Here we list band gaps for 9 crystals of three elements. The calculations used HSE06@PBE and were run in GPAW 26.7.0. Before these calculations, all structures had been relaxed with PBEsol. Unlike the other values, the mean atomic mass does not come from the calculations. It is fixed by the formula.

| crystal | structure | mean atomic mass (u) | band gap (eV) |
|---|---|---|---|
| Sr3PbSe4 | Pm-3m | 98.2 | 1.74 |
| Sr3SeO2 | I4/mmm | 62.3 | 3.36 |
| ZnSnN2 | R-3m | 53.0 | 1.84 |
| HfGeO4 | P-6m2 | 52.5 | 6.04 |
| Na2PtF6 | P-3m1 | 39.4 | 4.52 |
| Li5AgCl6 | P-3m1 | 29.6 | 4.98 |
| NaAsF4 | Cmcm | 29.0 | 6.09 |
| YAl3O6 | R3 | 26.6 | 6.90 |
| LiAsO3 | R-3c | 26.0 | 4.25 |

Sorting by mean atomic mass roughly reverses the order by band gap. Crystals with a higher mean atomic mass mostly have a smaller band gap. Compare HfGeO4 and LiAsO3. HfGeO4 has the higher mean atomic mass, 52.5 u against 26.0 u. But its band gap is larger, 6.04 eV against 4.25 eV.